### Computed maximum zone-centre phonon frequency without LO shift and minimum optical phonon frequency of selected crystals that contain germanium

The maximum zone-centre phonon frequency without LO shift and minimum optical phonon frequency of 14 crystals that contain germanium were calculated with PET-OMat-S, using UPET, and are collected in the table.

| crystal | structure | max. phonon at Γ, no LO shift (cm⁻¹) | min. optical phonon at Γ (cm⁻¹) |
|---|---|---|---|
| AlFe3Ge | Pm-3m | 476.3 | -150.3 |
| Ge2As2Te3S2 | Cm | 330.1 | -147.1 |
| Si2GeP4 | P2_1/m | 507.6 | -115.7 |
| HfPd6Si3Ge3 | P-6m2 | 366.8 | -108.6 |
| Ge4PbTe3Se2 | I4mm | 200.0 | -102.1 |
| BaNi2GePb | I4mm | 244.6 | -54.8 |
| CdNiGe8 | C222 | 207.8 | 24.3 |
| GdCrGe3 | P6_3/mmc | 307.9 | 50.9 |
| Na6GeS | P-6m2 | 195.4 | 54.2 |
| GeSn2C | I2_12_12_1 | 504.6 | 55.3 |
| Si4Ge7Sn | Cm | 438.1 | 56.0 |
| PtIr3Ge4 | Pm | 256.1 | 66.1 |
| BaGaGeH | P3m1 | 1136.5 | 101.5 |
| Na2ZnGe | F-43m | 200.9 | 102.3 |

The minimum optical phonon frequency ranges from -150.3 cm⁻¹ for AlFe3Ge to 102.3 cm⁻¹ for Na2ZnGe. In this set, maximum zone-centre phonon frequency without LO shift and minimum optical phonon frequency do not appear to be related in any clear way. For Si2GeP4 and GeSn2C, the maximum zone-centre phonon frequency without LO shift is almost the same (507.6 cm⁻¹ versus 504.6 cm⁻¹), whereas the minimum optical phonon frequency differs distinctly (-115.7 cm⁻¹ versus 55.3 cm⁻¹). The phonon frequencies in the table follow the usual convention: an imaginary frequency is reported as a negative number. A structure with such a frequency is not stable in this form.